Calculated band gap and surface energy of films with (11-20) faces

Below are 12 films with (11-20) faces. Their band gap and surface energy were calculated with PBEsol. The program was GPAW.

| crystal | crystal structure | film | band gap (eV) | surface energy (J/m²) |
|---|---|---|---|---|
| Ti(11-20) | hcp | 7.2 Å | 0.000 | 2.07 |
| Al3CoCu(11-20) | P3m1 | 6.1 Å | 0.000 | 1.78 |
| Ag3Pd(11-20) | P-6m2 | 5.6 Å | 0.000 | 1.37 |
| AlAg(11-20) | WC type | 4.4 Å | 0.000 | 1.18 |
| Co2PBr(11-20) | P-6m2 | 8.0 Å | 0.000 | 0.79 |
| AsP(11-20) | R3m | 16.3 Å | 0.000 | 0.77 |
| SiGe2Pb(11-20) | R3m | 8.3 Å | 0.000 | 0.71 |
| SiGe2C(11-20) | P3m1 | 7.0 Å | 0.239 | 0.53 |
| MgZn2SeS2(11-20) | P3m1 | 3.9 Å | 2.780 | 0.41 |
| CaMgTe2(11-20) | P3m1 | 9.5 Å | 2.524 | 0.30 |
| GeSnPCl(11-20) | R3m | 3.9 Å | 0.624 | 0.29 |
| Hg3Te2Se(11-20) | P3m1 | 9.1 Å | 0.629 | 0.17 |

Compare the band gap with the surface energy. Where the band gap is larger, the surface energy tends to be lower. An exception is MgZn2SeS2(11-20). Its band gap of 2.780 eV is larger than the 0.624 eV of GeSnPCl(11-20). Its surface energy of 0.41 J/m² is higher than the 0.29 J/m² of GeSnPCl(11-20). The highest surface energy in the table belongs to Ti(11-20), at 2.07 J/m². The lowest belongs to Hg3Te2Se(11-20), at 0.17 J/m².